Crystals of space group P4/mmm: Drude plasma energy and product of resistivity and mean free path

Here we give the Drude plasma energy and product of resistivity and mean free path of 6 crystals of space group P4/mmm. The values come from LDA (VWN) calculations in FLEUR. We did not relax the structures again. They had been relaxed with PBEsol before.

<table>
<tr><th>crystal</th><th>Drude plasma energy (eV)</th><th>resistivity × mean free path (×10⁻¹⁶ Ω m²)</th></tr>
<tr><td>PtIr</td><td>8.678</td><td>3.9</td></tr>
<tr><td>PdIr</td><td>7.716</td><td>4.8</td></tr>
<tr><td>CuIr</td><td>7.538</td><td>4.4</td></tr>
<tr><td>NiMo</td><td>7.041</td><td>5.3</td></tr>
<tr><td>LiMg</td><td>6.977</td><td>9.8</td></tr>
<tr><td>NiCu</td><td>5.893</td><td>6.6</td></tr>
</table>

Of all crystals here, PtIr has the highest Drude plasma energy. Its value is 8.678 eV. The lowest Drude plasma energy belongs to NiCu, with 5.893 eV. Crystals with a larger product of resistivity and mean free path mostly have a lower Drude plasma energy. There are exceptions. CuIr and PdIr are a counterexample. With 4.8 ×10⁻¹⁶ Ω m² against 4.4 ×10⁻¹⁶ Ω m², PdIr has the larger product of resistivity and mean free path. But its Drude plasma energy is higher: 7.716 eV, against 7.538 eV for CuIr. Of the crystals here, 3 contain iridium. For them the mean Drude plasma energy is 7.977 eV, against 6.637 eV for the others.